The table below collects the calculated minimum direct gap and ionisation energy of 6 films with (11-20) faces that contain nitrogen, obtained with PBE+D4 in CP2K 2026.2. The structures used here had been relaxed beforehand with PBEsol.

\begin{tabular}{lrrrr}
\hline
crystal & crystal structure & film & minimum direct gap (eV) & ionisation energy (eV) \\
\hline
GaAl3N4(11-20) & P3m1 & 7.8 Å & 2.48 & 5.702 \\
GaAlN2(11-20) & R3m & 7.8 Å & 1.95 & 5.597 \\
Ga2PN(11-20) & R3m & 7.0 Å & 1.09 & 5.288 \\
AlGaPN(11-20) & P3m1 & 7.0 Å & 1.15 & 5.415 \\
In2AsN(11-20) & P3m1 & 5.8 Å & 0.64 & 4.923 \\
InAlN2(11-20) & P3m1 & 5.0 Å & 0.76 & 5.127 \\
\hline
\end{tabular}

In this table the minimum direct gap and the ionisation energy place the crystals in an identical order. At the top of the range in ionisation energy stands GaAl3N4(11-20) with 5.702 eV, while In2AsN(11-20), with 4.923 eV, sits at the bottom.